### Results for crystals of space group P4/mmm: longitudinal speed of sound, bulk modulus and Young's modulus

The table below lists the longitudinal speed of sound, bulk modulus and Young's modulus of 7 crystals of space group P4/mmm, as they were calculated with SevenNet-0 in SevenNet 0.13.0. No calculation was needed for the mean atomic mass, which was obtained from the formula of each crystal. It should be kept in mind that some of these crystals existed only on paper, and calculations of this kind did not establish whether each could be made.

| crystal | longitudinal speed of sound (km/s) | bulk modulus (GPa) | mean atomic mass (u) | Young's modulus (GPa) |
|---|---|---|---|---|
| Sr2ScNbO6 | 7.100 | 146 | 40.9 | 196.94 |
| La3Al2FeO9 | 6.958 | 182 | 44.7 | 249.94 |
| Ca2NbSnO6 | 6.885 | 147 | 38.8 | 155.60 |
| Sr3Hf2NbO9 | 6.322 | 164 | 57.1 | 204.62 |
| Zr3AlIn2 | 4.230 | 96 | 88.4 | 55.60 |
| Ta3Nb | 3.778 | 192 | 158.9 | 31.11 |
| SnPb3Te3Se | 3.018 | 40 | 150.3 | 53.44 |

The highest Young's modulus in the table was that of La3Al2FeO9, 249.94 GPa, and the lowest was that of Ta3Nb, 31.11 GPa. As a tendency, the Young's modulus increased along with the longitudinal speed of sound across the table.

One exception was Sr2ScNbO6: its longitudinal speed of sound was higher than that of La3Al2FeO9 (7.100 km/s against 6.958 km/s), yet its Young's modulus, 196.94 GPa, was lower than the 249.94 GPa of La3Al2FeO9. The crystals La3Al2FeO9 and Ca2NbSnO6 had nearly the same longitudinal speed of sound, 6.958 km/s and 6.885 km/s, but clearly different values of the Young's modulus: 249.94 GPa and 155.60 GPa. Crystals that contain oxygen, of which there were 4, had a mean Young's modulus of 201.78 GPa, compared with 46.72 GPa for all others.